## Band gaps calculated for crystals of three elements

Listed here are 12 crystals of three elements together with their band gaps, which were obtained from HSE06@PBE calculations in GPAW 26.7.0. Before these calculations, the structures had been relaxed with PBE+D3(BJ). Unlike the other columns, the mean atomic mass comes from the formula alone, not from the calculations.

| crystal | mean atomic mass (u) | band gap (eV) |
|---|---|---|
| LuIO (P4/nmm) | 105.96 | 4.2 |
| CdPb3O4 (P4mm) | 99.75 | 2.4 |
| Cd2PI (P3m1) | 95.67 | 0.8 |
| Mo2TeSe3 (Pmm2) | 92.74 | 1.1 |
| In4Se3S (Pmn2_1) | 91.03 | 1.1 |
| ZnCd3Se4 (I-42m) | 89.81 | 1.4 |
| Ga2TeSe (P6_3mc) | 86.50 | 0.9 |
| Sn3Se4S2 (R3) | 81.79 | 1.3 |
| Sn3PbO4 (P4mm) | 78.42 | 0.7 |
| MoSeS (Pm) | 68.99 | 1.1 |
| BeBrCl (Pccm) | 41.46 | 6.7 |
| Al2PBr (R3m) | 41.21 | 1.1 |

At the upper end of the range of band gap lies BeBrCl with 6.7 eV, and at the lower end Sn3PbO4 with 0.7 eV. Comparing the mean atomic mass with the band gap across the table reveals no systematic trend.